Crystals of space group R3 compared by formation energy, mean nearest-neighbour distance and density

We calculated the formation energy, mean nearest-neighbour distance and density of 7 crystals of space group R3 with PET-OMat-S, running the calculations in UPET. The table gathers the results. One column needs no calculation at all: the mean atomic mass comes straight from the formula.

| crystal | formation energy (eV/atom) | mean nearest-neighbour distance (Å) | mean atomic mass (u) | density (g/cm³) |
|---|---|---|---|---|
| Ga5InN6 | −0.402 | 1.9837 | 46 | 6.1 |
| Ga3PN2 | −0.277 | 2.0488 | 45 | 5.1 |
| Ga3AsN2 | −0.168 | 2.0704 | 52 | 5.7 |
| InAu4Sb | −0.051 | 2.8646 | 171 | 13.6 |
| In8Sb7As | −0.044 | 2.8226 | 115 | 5.9 |
| Ga3SbN2 | −0.006 | 2.0631 | 60 | 5.4 |
| TiW | 0.049 | 2.5988 | 116 | 11.7 |

Start by finding the ends of the range. TiW has the highest formation energy in the table, 0.049 eV/atom, and Ga5InN6 has the lowest formation energy, −0.402 eV/atom. A crystal with a higher formation energy will, more often than not, also have a higher mean atomic mass. Ga3SbN2 and InAu4Sb run against this tendency. Ga3SbN2 has the higher formation energy of the two (−0.006 eV/atom and −0.051 eV/atom), while its mean atomic mass is lower (60 u and 171 u). In Ga3PN2 −0.277 eV/atom, Ga3AsN2 −0.168 eV/atom, Ga3SbN2 −0.006 eV/atom, a single element is replaced by the next one down its group each time, and the formation energy goes up with each replacement.